Films that contain aluminium: electron affinity and band gap

This page collects calculated electron affinity and band gap for 10 films that contain aluminium. The calculations used MS2 as implemented in VASP. All calculations start from structures relaxed with r2SCAN.

```json
[
  {"crystal": "KAlMo2O8(10-10)", "crystal structure": "P-3m1", "film": "9.7 Å", "electron affinity (eV)": 5.935, "band gap (eV)": 0.7},
  {"crystal": "Al4Sb2AsP(010)", "crystal structure": "Cm", "film": "10.4 Å", "electron affinity (eV)": 4.431, "band gap (eV)": 0.8},
  {"crystal": "AlIn2SbAs2(010)", "crystal structure": "Imm2", "film": "8.6 Å", "electron affinity (eV)": 3.958, "band gap (eV)": 0.8},
  {"crystal": "Al3Ga2Sb5(11-20)", "crystal structure": "R3m", "film": "8.7 Å", "electron affinity (eV)": 4.067, "band gap (eV)": 0.9},
  {"crystal": "Al2InBP4(11-20)", "crystal structure": "P3m1", "film": "9.4 Å", "electron affinity (eV)": 3.874, "band gap (eV)": 1.3},
  {"crystal": "Al4AsP3(010)", "crystal structure": "Cm", "film": "9.8 Å", "electron affinity (eV)": 4.548, "band gap (eV)": 1.3},
  {"crystal": "AlInAs2(11-20)", "crystal structure": "P3m1", "film": "10.4 Å", "electron affinity (eV)": 3.879, "band gap (eV)": 1.4},
  {"crystal": "AlN(10-10)", "crystal structure": "P6_3/mmc", "film": "11.4 Å", "electron affinity (eV)": 2.574, "band gap (eV)": 2.1},
  {"crystal": "AlBPN(11-20)", "crystal structure": "P3m1", "film": "6.3 Å", "electron affinity (eV)": 3.165, "band gap (eV)": 2.3},
  {"crystal": "Al2O3(100)", "crystal structure": "C2/m", "film": "17.4 Å", "electron affinity (eV)": 2.116, "band gap (eV)": 4.8}
]
```

Of all entries, KAlMo2O8(10-10) reaches the largest electron affinity with 5.935 eV, while Al2O3(100) stays at 2.116 eV, the smallest value listed. There is a general tendency for the band gap to be smaller in crystals where the electron affinity is larger. The tendency does not hold for Al4AsP3(010) and AlIn2SbAs2(010). With an electron affinity of 4.548 eV against 3.958 eV, Al4AsP3(010) still has a band gap of 1.3 eV, which is larger than the 0.8 eV of AlIn2SbAs2(010).